Calculations with MACE-MPA-0 in MACE gave the elastic constant C11, bulk modulus and elastic constant C33 for 12 crystals that contain chromium, which are tabulated below.

| crystal | structure | C11 (GPa) | bulk modulus (GPa) | C33 (GPa) |
|---|---|---|---|---|
| Zr3Ta2CrC6 | P3m1 | 510 | 281.57 | 508 |
| CrAl2B6 | R-3m | 504 | 277.96 | 458 |
| NbCrN2 | P4/mmm | 306 | 227.36 | 453 |
| Zr3HfCr2N6 | P-3m1 | 358 | 202.34 | 437 |
| ZrCrN2 | P4/mmm | 372 | 217.66 | 413 |
| NbCrMo | P3m1 | 305 | 243.48 | 349 |
| CrFeP2 | P-3m1 | 146 | 147.26 | 343 |
| Zr3CrN4 | R-3m | 393 | 226.55 | 336 |
| Ta5Cr5N12 | P321 | 343 | 173.04 | 275 |
| Sr2TiCrO6 | P4/mmm | 269 | 158.10 | 267 |
| NbCrN2 | P3m1 | 272 | 182.02 | 256 |
| CrAl5 | P6_322 | 153 | 85.87 | 158 |

The highest elastic constant C33 in the table was found for Zr3Ta2CrC6, at 508 GPa, and the lowest for CrAl5, at 158 GPa. A higher elastic constant C33 was, as a rule, accompanied by a higher bulk modulus. The tendency did not hold for CrFeP2 compared with NbCrN2 (P3m1): with a higher elastic constant C33 (343 GPa against 256 GPa), CrFeP2 had a lower bulk modulus, 147.26 GPa against 182.02 GPa. A second deviation was observed for Zr3HfCr2N6, whose elastic constant C33 of 437 GPa exceeded the 349 GPa of NbCrMo, and whose bulk modulus of 202.34 GPa was nonetheless lower than that of NbCrMo (243.48 GPa). The mean elastic constant C33 was 424 GPa among the 4 crystals that contain zirconium and 320 GPa among the others.